Results for crystals of two elements: volume per atom and maximum zone-centre phonon frequency without LO shift

All values below come from MEAM calculations in LAMMPS 22 Jul 2025 and give the volume per atom and maximum zone-centre phonon frequency without LO shift of 8 crystals of two elements.

```
crystal  structure  volume per atom (Å³)  max. phonon at Γ, no LO shift (cm⁻¹)
NiCu2       I4/mmm                11.494                                   242
CoCu3         Cmcm                11.758                                   243
SiC            R3m                10.352                                  1202
Ti2Ni        P-3m1                14.976                                   241
Mn3Co5       Im-3m                11.282                                   258
NiCu4         R-3m                11.610                                   250
V8Pt        I4/mmm                14.008                                   272
CuPt3         Pmmm                14.407                                   186
```

Of all entries, SiC has the highest maximum zone-centre phonon frequency without LO shift, 1202 cm⁻¹, and CuPt3 the lowest, 186 cm⁻¹. Sorting by volume per atom roughly reverses the order by maximum zone-centre phonon frequency without LO shift: the larger the volume per atom, the lower the maximum zone-centre phonon frequency without LO shift, on the whole. Not every pair follows the rule. The volume per atom of V8Pt is larger than that of NiCu2, 14.008 Å³ against 11.494 Å³, yet its maximum zone-centre phonon frequency without LO shift, 272 cm⁻¹, is higher than that of NiCu2, 242 cm⁻¹.